Computed maximum atomic spin moment and work function of films that contain iron

We calculated maximum atomic spin moment and work function for 13 films that contain iron with PBE in SIESTA 5.4.2, and the results are collected in the table below. Before these calculations, the structures were relaxed with a different method, PBEsol.

```
crystal        crystal structure   film  max. spin moment of an atom (μB)  work function (eV)
RbFe2As2(101)             I4/mmm  7.2 Å                             2.442                3.49
Fe2O3(0001)                 R-3c  8.8 Å                             3.553                3.61
KFe2As2(101)              I4/mmm  7.1 Å                             2.296                3.65
FePd(11-20)                 R-3m  6.7 Å                             3.140                4.15
FeGe2(101)                I4/mcm  7.5 Å                             1.685                4.23
Fe2CoNi2(110)             I4/mmm  7.0 Å                             2.988                4.34
FeSb(10-10)            NiAs type  6.8 Å                             2.027                4.44
Fe3Ge(111)            Cu3Au type  6.2 Å                             2.335                4.51
FePt2Mo(110)              P4/mmm  7.7 Å                             3.102                4.52
Fe2Ni(10-11)           CdI2 type  7.9 Å                             2.840                4.65
FeNi(101)                 P4/mmm  6.1 Å                             2.853                4.72
FeNi3(100)                  Pmmn  8.0 Å                             2.994                4.74
Fe2NiPt(110)                Pmmm  8.5 Å                             2.931                4.86
```

For maximum atomic spin moment, the range runs from 1.685 μB for FeGe2(101) up to 3.553 μB for Fe2O3(0001). We could not find any clear link between maximum atomic spin moment and work function in these results.